Calculated effective electron mass, lattice parameter a and minimum direct gap of crystals of space group P4/mmm

We calculate the effective electron mass, lattice parameter a and minimum direct gap of 11 crystals of space group P4/mmm with vdW-DF-C09, using SIESTA, and collect the results in the table below.

```
crystal     electron mass (mₑ)   a (Å)  minimum direct gap (eV)
YH2F                     0.757  4.2325                    2.466
Ba2ZrSnO6                0.292  4.1877                    2.165
SrZrSnPbO6               0.389  4.1311                    1.927
SrHfSnPbO6               0.386  4.1142                    2.012
SrTiSnPbO6               0.447  4.0193                    2.375
Mg2HfTiO6                0.286  3.9531                    1.307
SrTi2SnO6                0.588  3.9059                    1.695
NaTi2BiO6                0.658  3.8670                    2.325
Ca2SO                    0.381  3.7393                    2.183
RbTlH2                   0.204  3.4101                    1.128
ScAlN2                   0.216  3.0447                    0.642
```

At the top of the range for minimum direct gap stands YH2F with 2.466 eV. At the bottom stands ScAlN2 with 0.642 eV. As a rule, where the minimum direct gap is larger, the effective electron mass is larger too.

Compare Ca2SO with SrTi2SnO6: Ca2SO has the larger minimum direct gap, 2.183 eV against 1.695 eV, while its effective electron mass of 0.381 mₑ is smaller than the 0.588 mₑ of SrTi2SnO6. We see the same break for Ba2ZrSnO6 compared with SrZrSnPbO6. The minimum direct gap of Ba2ZrSnO6 is larger, at 2.165 eV against 1.927 eV for SrZrSnPbO6, while its effective electron mass is smaller, at 0.292 mₑ against 0.389 mₑ.